**Calculated bulk modulus, effective electron mass and elastic constant C11 of crystals that contain indium**

This table gives the bulk modulus, effective electron mass and elastic constant C11 for 9 crystals that contain indium. The values come from calculations with PBE+D3(BJ), done in the unnamed plane-wave code. Unlike the other columns, the mean atomic mass comes from the formula alone.

| crystal | structure | bulk modulus (GPa) | mean atomic mass (u) | electron mass (mₑ) | C11 (GPa) |
|---|---|---|---|---|---|
| GaIn3Se4 | P3m1 | 27 | 91.26 | 0.074 | 68 |
| In8Se5S3 | P3m1 | 28 | 88.10 | 0.087 | 67 |
| In2SeS | P-6m2 | 28 | 85.17 | 0.102 | 67 |
| Ga3InTeSe3 | P3m1 | 28 | 86.06 | 0.080 | 77 |
| In4SeS3 | R3m | 29 | 79.30 | 0.111 | 72 |
| Ga3InSe4 | P3m1 | 30 | 79.98 | 0.097 | 83 |
| Ga3InSe3S | P3m1 | 30 | 74.12 | 0.116 | 86 |
| GaInS2 | P6_3mc | 31 | 62.17 | 0.164 | 88 |
| Ga3InS4 | P3m1 | 33 | 56.53 | 0.183 | 99 |

The bulk modulus and the mean atomic mass tend to move in opposite directions. Where the bulk modulus is higher, the mean atomic mass is mostly lower. Compare Ga3InSe4 with In4SeS3. The bulk modulus is higher for Ga3InSe4 (30 GPa) than for In4SeS3 (29 GPa). Still, the mean atomic mass of Ga3InSe4 is higher, at 79.98 u against 79.30 u. Of all crystals in the table, Ga3InS4 has the highest bulk modulus, at 33 GPa. The lowest bulk modulus belongs to GaIn3Se4, at 27 GPa.